### Data brief: effective electron mass, effective hole mass and band gap of crystals of three elements

For 10 crystals of three elements, the effective electron mass, effective hole mass and band gap were calculated with GLLB-SC using GPAW 26.7.0. The results are tabulated below. The crystal structures had been relaxed with rev-vdW-DF2 before these calculations.

| crystal | structure | electron mass (mₑ) | hole mass (mₑ) | band gap (eV) |
|---|---|---|---|---|
| Sc2Ge2Se5 | P-3m1 | 0.3 | 0.46 | 1.316 |
| PbZrO3 | P4mm | 0.4 | 0.71 | 4.273 |
| Pb2SO | P-4m2 | 0.2 | 0.75 | 1.109 |
| AlIn2N3 | Cmcm | 0.1 | 0.95 | 1.493 |
| SnPbO3 | P4mm | 0.3 | 1.12 | 2.862 |
| GeSnO2 | Aem2 | 0.4 | 1.14 | 2.778 |
| PtSnS4 | P-3m1 | 0.4 | 1.45 | 1.229 |
| PdBrCl | Cc | 0.7 | 1.91 | 1.502 |
| PdBrCl | P2/c | 0.8 | 2.25 | 1.215 |
| CdSnF4 | R-3m | 0.6 | 2.83 | 3.590 |

CdSnF4 had the largest effective hole mass, at 2.83 mₑ, and Sc2Ge2Se5 the smallest, at 0.46 mₑ. Where the effective electron mass was larger, the effective hole mass was usually larger too.

Against this, Sc2Ge2Se5 had a larger effective electron mass than AlIn2N3 (0.3 mₑ and 0.1 mₑ), while its effective hole mass was smaller (0.46 mₑ and 0.95 mₑ). PbZrO3 and SnPbO3 formed a further exception. PbZrO3 had the larger effective electron mass (0.4 mₑ against 0.3 mₑ), yet its effective hole mass was smaller (0.71 mₑ against 1.12 mₑ). The mean effective hole mass was 0.93 mₑ for the 4 crystals that contain oxygen and 1.64 mₑ for all other entries.